Density, shear modulus, lattice parameter a and formation energy for a set of crystals of space group C222 that contain nickel

For 11 crystals of space group C222 that contain nickel, the density, shear modulus, lattice parameter a and formation energy were calculated with MACE-MPA-0 in MACE and collected in the table below.

| crystal | density (g/cm³) | shear modulus (GPa) | a (Å) | formation energy (eV/atom) |
|---|---|---|---|---|
| ZrHfCo2Ni2Si4 | 7.539 | 90 | 5.2929 | -0.783 |
| Nb2Co2NiPtSi4 | 8.408 | 86 | 5.1626 | -0.549 |
| Hf2CoNi3Si4 | 8.596 | 82 | 5.2913 | -0.766 |
| Zr2Ni2PtRuSi4 | 7.950 | 77 | 5.4031 | -0.830 |
| Al8NiRhIr2 | 6.624 | 60 | 5.4581 | -0.626 |
| Mg12Co5Ni | 3.457 | 25 | 5.1961 | 0.004 |
| Mg4CoNi | 3.436 | 24 | 5.1677 | -0.054 |
| CoNiSn8 | 7.721 | 23 | 6.2879 | -0.081 |
| NiPdSn8 | 7.729 | 18 | 6.4350 | -0.175 |
| NiAuSn8 | 8.099 | 13 | 6.5517 | -0.091 |
| In8NiAu | 8.000 | 9 | 6.4220 | -0.079 |

At the two ends of the range of shear modulus stood ZrHfCo2Ni2Si4 with 90 GPa and In8NiAu with 9 GPa. A larger lattice parameter a tended to go with a lower shear modulus in this table. Not every pair followed it. ZrHfCo2Ni2Si4 had a larger lattice parameter a than Mg4CoNi (5.2929 Å against 5.1677 Å), but a shear modulus of 90 GPa, which was higher than the 24 GPa of Mg4CoNi. Although Nb2Co2NiPtSi4 and Mg4CoNi were close in lattice parameter a, at 5.1626 Å and 5.1677 Å, their shear moduli of 86 GPa and 24 GPa were clearly apart. The 4 crystals that contain silicon had a mean shear modulus of 84 GPa, the others one of 25 GPa.